# Calculated minimum direct gaps for crystals of space group C2/m

I used VASP with revTPSS to calculate the minimum direct gaps of the 9 crystals of space group C2/m in this table. Structure relaxation was done earlier, with PBE. Unlike the other columns, the mean atomic mass follows directly from the formula.

| crystal | mean atomic mass (u) | minimum direct gap (eV) |
|---|---|---|
| RbKLa2Se4 | 90 | 2.5 |
| Tl2BiSbTe4 | 156 | 0.3 |
| YScSi2O7 | 27 | 4.8 |
| Y2Si2O7 | 31 | 5.0 |
| In2Si2O7 | 36 | 2.8 |
| Cu7AuO4 | 59 | 0.3 |
| MgZnO2 | 30 | 2.2 |
| NaAg4Br5 | 85 | 1.4 |
| AlBiO3 | 57 | 1.5 |

Taking only the 3 crystals that contain silicon, I get a mean minimum direct gap of 4.2 eV, against 1.4 eV for all other entries. On the whole, the minimum direct gap is smaller where the mean atomic mass is higher. One pair that does not fit is RbKLa2Se4 (mean atomic mass 90 u, minimum direct gap 2.5 eV) and Cu7AuO4 (mean atomic mass 59 u, minimum direct gap 0.3 eV). The mean atomic mass of RbKLa2Se4 is higher, and still its minimum direct gap is larger.